**Mean nearest-neighbour distance and energy above the bulk of sheets that contain aluminium**

Below are 8 sheets that contain aluminium, each with its mean nearest-neighbour distance and energy above the bulk as calculated with MACE-MPA-0+D3(BJ) in MACE 0.3.16.

\begin{tabular}{lrrr}
\hline
crystal & form & mean nearest-neighbour distance (Å) & energy above the bulk (J/m²) \\
\hline
ScAlO3 & single layer & 1.86 & 1.1 \\
ZnAl2S4 & single layer & 2.27 & 0.6 \\
AlInS3 & 3 layers & 2.41 & 0.3 \\
AlBiS3 & 2 layers & 2.43 & 0.3 \\
AlSe & single layer & 2.45 & 0.3 \\
Al2GaInTeSe3 & 2 layers & 2.50 & 0.3 \\
Al2TeSe & 4 layers & 2.54 & 0.3 \\
AlIn2Se3 & 2 layers & 2.52 & 0.2 \\
\hline
\end{tabular}

The mean nearest-neighbour distance ranges from 1.86 Å for ScAlO3 up to 2.54 Å for Al2TeSe. Crystals with a higher energy above the bulk mostly have a smaller mean nearest-neighbour distance. Al2TeSe and AlIn2Se3 go against this. Al2TeSe has the higher energy above the bulk, 0.3 J/m² to 0.2 J/m², while its mean nearest-neighbour distance of 2.54 Å is larger than the 2.52 Å of AlIn2Se3.